Table of work function and layer spacing for sheets that contain zirconium

Calculated values (PBE+D3(BJ), VASP 6.6.1) of the work function and layer spacing for 9 sheets that contain zirconium follow.

| crystal | form | work function (eV) | layer spacing (Å) |
|---|---|---|---|
| ZrTiPTe2 | 2 layers | 4.94 | 9.4928 |
| ZrSe3 | 2 layers | 5.14 | 9.2734 |
| ZrHfSe6 | 2 layers | 5.18 | 9.2483 |
| ZrTiAs2Br2 | 2 layers | 4.88 | 6.1860 |
| Zr2Sn2Se7S | 2 layers | 5.87 | 6.0637 |
| ZrTiSn2Se8 | 2 layers | 5.72 | 6.0491 |
| Zr2TiSe5S | 2 layers | 5.38 | 5.9679 |
| ZrMo2S6 | 2 layers | 5.99 | 5.8696 |
| ZrTaS4 | 4 layers | 5.24 | 5.7405 |

As a rule, a larger layer spacing goes with a smaller work function, though not in every case. Zr2Sn2Se7S and ZrTaS4 do not fit. The layer spacing is larger for Zr2Sn2Se7S (6.0637 Å against 5.7405 Å), while the work function of Zr2Sn2Se7S is larger (5.87 eV against 5.24 eV). One more exception: for ZrSe3 the layer spacing is larger than for ZrTiAs2Br2, 9.2734 Å compared with 6.1860 Å, but the work function is larger, 5.14 eV compared with 4.88 eV. The 4 crystals that contain sulfur have a mean work function of 5.62 eV, the others one of 5.17 eV.